Exercise: comparing surface energy, work function and density of states near the Fermi level across films with (110) faces that contain carbon

The table below lists the surface energy, work function and density of states near the Fermi level of 7 films with (110) faces that contain carbon, all calculated with r2SCAN in GPAW.

| crystal | crystal structure | film | surface energy (J/m²) | work function (eV) | DOS within 0.2 eV of the Fermi level (states/eV per atom) |
|---|---|---|---|---|---|
| ZrHfC2(110) | P4/mmm | 9.4 Å | 1.822 | 4.0 | 0.1 |
| ZrHf2CN2(110) | I4mm | 9.1 Å | 1.645 | 2.4 | 0.2 |
| HfNbC2(110) | P4/mmm | 9.1 Å | 1.556 | 3.5 | 0.2 |
| Si3C(110) | Imm2 | 12.9 Å | 1.553 | 4.6 | 0.2 |
| ZrTiCN(110) | P4/mmm | 11.2 Å | 1.351 | 3.0 | 0.4 |
| Nb2VCN2(110) | I4/mmm | 4.3 Å | 1.335 | 3.2 | 0.5 |
| LaC2(110) | I4/mmm | 5.5 Å | 0.663 | 2.1 | 0.3 |

If we sort by density of states near the Fermi level, Nb2VCN2(110) comes out on top with 0.5 states/eV per atom and ZrHfC2(110) ends up last with 0.1 states/eV per atom. Here the two properties run against each other: where the surface energy is higher, the density of states near the Fermi level is usually lower. A departure from this is found for ZrTiCN(110) and LaC2(110). Although the surface energy of ZrTiCN(110) is higher (1.351 J/m² versus 0.663 J/m²), its density of states near the Fermi level is higher (0.4 states/eV per atom versus 0.3 states/eV per atom). Splitting the table helps here. The 3 crystals that contain hafnium average 0.2 states/eV per atom in density of states near the Fermi level, while the rest average 0.3 states/eV per atom.